Ionisation energy, mean nearest-neighbour distance and minimum direct gap across a set of films that contain cadmium

The table gives calculated values of the ionisation energy, mean nearest-neighbour distance and minimum direct gap for 18 films that contain cadmium. The calculations were done in Quantum ESPRESSO with PBE.

\begin{tabular}{lrrrrr}
\hline
crystal & crystal structure & film & ionisation energy (eV) & mean nearest-neighbour distance (Å) & minimum direct gap (eV) \\
\hline
ZnCdO2(11-20) & R3m & 3.4 Å & 5.54 & 1.915 & 1.78 \\
CdF2(110) & fluorite & 5.8 Å & 7.16 & 2.325 & 2.84 \\
ZnCd2Te3(11-20) & P3m1 & 4.6 Å & 5.43 & 2.700 & 2.02 \\
ZnCdSe2(11-20) & P3m1 & 8.4 Å & 5.83 & 2.489 & 1.71 \\
Cd2SeS(11-20) & P3m1 & 4.3 Å & 6.01 & 2.516 & 2.21 \\
Cd2TeSe(11-20) & P3m1 & 6.8 Å & 5.60 & 2.684 & 1.66 \\
Cd5Te4S(11-20) & R3m & 6.9 Å & 5.39 & 2.732 & 1.44 \\
Mg2ZnCdO4(11-20) & R3m & 7.8 Å & 5.81 & 1.982 & 1.36 \\
Cd3Cl2F4(111) & – & 10 Å, Cl at the surface & 8.16 & 2.436 & 2.83 \\
Cd6Te5Se(10-10) & P31m & 6.9 Å & 5.53 & 2.772 & 1.66 \\
ZnCdTe2(100) & Pmn2\_1 & 9.0 Å & 5.40 & 2.682 & 1.73 \\
CdS(11-20) & wurtzite & 8.4 Å & 6.12 & 2.505 & 1.82 \\
Cd5Te3S2(110) & – & 12 Å, S at the surface & 5.41 & 2.684 & 0.79 \\
Cd3Se2S(100) & Imm2 & 8.6 Å & 5.81 & 2.561 & 1.43 \\
CdHgSeS(11-20) & – & 8 Å, Se at the surface & 5.52 & 2.543 & 1.00 \\
CdPbSeS(11-20) & P3m1 & 6.1 Å & 4.90 & 2.626 & 1.36 \\
Zn2CdSe2S(010) & Cm & 4.1 Å & 5.89 & 2.362 & 2.27 \\
Zn2CdO3(100) & C2 & 5.1 Å & 5.43 & 1.957 & 1.04 \\
\hline
\end{tabular}

The minimum direct gap ranges from 0.79 eV for Cd5Te3S2(110) up to 2.84 eV for CdF2(110). As a rough trend, the minimum direct gap is larger for crystals whose ionisation energy is higher. An exception is Mg2ZnCdO4(11-20): its ionisation energy is higher than that of ZnCdTe2(100) (5.81 eV against 5.40 eV), yet its minimum direct gap is smaller (1.36 eV against 1.73 eV). Although the ionisation energy of ZnCd2Te3(11-20) (5.43 eV) is almost equal to that of CdHgSeS(11-20) (5.52 eV), the minimum direct gap differs clearly: 2.02 eV against 1.00 eV.